### Bulk modulus, lattice parameter a and elastic constant C44 for a set of crystals with the rock-salt structure

The table below lists the bulk modulus, lattice parameter a and elastic constant C44 of 15 crystals with the rock-salt structure, calculated with PET-MAD-S 1.6 in UPET.

| crystal | bulk modulus (GPa) | a (Å) | C44 (GPa) |
|---|---|---|---|
| SnAs | 68.8 | 5.7613 | 28 |
| HfC | 219.9 | 4.6415 | 159 |
| NaBr | 22.4 | 5.9496 | 11 |
| TiP | 125.8 | 4.9902 | 48 |
| NaH | 19.9 | 4.7840 | 23 |
| LuN | 166.5 | 4.7131 | 147 |
| SnTe | 37.9 | 6.3869 | 10 |
| MgS | 81.8 | 5.2072 | 57 |
| WC | 337.5 | 4.3575 | 65 |
| TlI | 15.4 | 7.0396 | 1 |
| InP | 78.3 | 5.4917 | 44 |
| InC | 141.2 | 4.7860 | 51 |
| VN | 283.0 | 4.1052 | 71 |
| InAs | 61.7 | 5.6862 | 20 |
| TiGe | 108.6 | 5.1536 | 16 |

The bulk modulus ranges from 15.4 GPa for TlI to 337.5 GPa for WC. Looking down the columns, the crystals with the higher bulk modulus usually also have the higher elastic constant C44. This does not hold for TiGe and SnAs. Although TiGe has a higher bulk modulus, 108.6 GPa against 68.8 GPa, its elastic constant C44 of 16 GPa is lower than the 28 GPa of SnAs. The 3 crystals that contain carbon have a mean bulk modulus of 232.9 GPa, the others one of 89.2 GPa.